# Calculated mean nearest-neighbour distance, minimum direct gap and density of crystals of two elements

The table below lists the mean nearest-neighbour distance, minimum direct gap and density of 7 crystals of two elements, calculated with BLYP+D3(BJ) in SIESTA.

| crystal | mean nearest-neighbour distance (Å) | minimum direct gap (eV) | density (g/cm³) |
|---|---|---|---|
| LiN3 (R-3m) | 1.46 | 3.74 | 1.9 |
| SiO2 (C2) | 1.64 | 6.05 | 2.0 |
| SiO2 (I4_1/amd) | 1.78 | 6.53 | 3.8 |
| LiO (P6_3/mmc) | 1.81 | 1.89 | 2.4 |
| ZnSe (zinc blende) | 2.47 | 1.39 | 5.2 |
| CdSe (zinc blende) | 2.65 | 0.66 | 5.5 |
| Ba2Si (antifluorite) | 3.44 | 0.86 | 4.0 |

The density ranges from 1.9 g/cm³ for LiN3 up to 5.5 g/cm³ for CdSe. In most cases a crystal with a higher density than another also has a larger mean nearest-neighbour distance. Not every pair follows this. For SiO2 (I4_1/amd) and LiO the density is 3.8 g/cm³ and 2.4 g/cm³, and the mean nearest-neighbour distance is 1.78 Å and 1.81 Å, so SiO2 (I4_1/amd) has the higher density but the smaller mean nearest-neighbour distance.